The table lists the calculated band gap, ionisation energy and surface energy of 8 films that contain lithium, obtained with PBE in Quantum ESPRESSO 7.5.

| crystal | crystal structure | film | band gap (eV) | ionisation energy (eV) | surface energy (J/m²) |
|---|---|---|---|---|---|
| LiNbO3(10-11) | R-3 | 8.7 Å | 3.672 | 7.32 | 0.640 |
| LiAgF2(110) | I-42d | 5.5 Å | 2.357 | 6.23 | 0.280 |
| Li2Te(311) | antifluorite | 11.8 Å | 2.236 | 4.61 | 0.533 |
| Li2NbSbO6(11-20) | R-3 | 10.4 Å | 2.170 | 7.16 | 1.067 |
| LiZnP(110) | half-Heusler | 18.3 Å | 1.201 | 4.12 | 0.589 |
| Li2HfN2(10-11) | P-3m1 | 10.0 Å | 1.194 | 3.44 | 2.178 |
| Li3LaSeC(11-20) | P3m1 | 8.1 Å | 1.129 | 3.24 | 0.487 |
| Li3Bi(0001) | P6_3/mmc | 4.3 Å | 0.902 | 3.01 | 0.360 |

A higher ionisation energy tends to go with a larger band gap. Although the ionisation energy of Li2NbSbO6(11-20) is higher than that of LiAgF2(110) (7.16 eV against 6.23 eV), its band gap is smaller (2.170 eV against 2.357 eV). Of the crystals listed, LiNbO3(10-11) has the largest band gap (3.672 eV) and Li3Bi(0001) the smallest band gap (0.902 eV).